Films with (001) faces: electron affinity and minimum direct gap

Below are electron affinity and minimum direct gap for 7 films with (001) faces. All values come from optB86b-vdW calculations run in VASP 6.6.1. The crystal structures had been relaxed with r2SCAN before these calculations.

| crystal | crystal structure | film | electron affinity (eV) | minimum direct gap (eV) |
|---|---|---|---|---|
| BaO2(001) | I4/mmm | 6.8 Å | 1.96 | 2.63 |
| PbF2(001) | P4_12_12 | 12.1 Å | 2.36 | 4.40 |
| SrWO4(001) | I4_1/a | 11.8 Å | 3.07 | 4.27 |
| TaInO4(001) | P2/c | 10.3 Å | 4.15 | 2.75 |
| TiO2(001) | Pnma | 18.0 Å | 4.18 | 2.72 |
| BiVO4(001) | I4_1/a | 11.6 Å | 5.17 | 2.21 |
| Ta2O5(001) | C2/c | 13.4 Å | 5.71 | 2.92 |

Knowing the electron affinity of a crystal in this table says little about its minimum direct gap. PbF2(001) has the largest minimum direct gap in the table (4.40 eV), and BiVO4(001) has the smallest minimum direct gap (2.21 eV).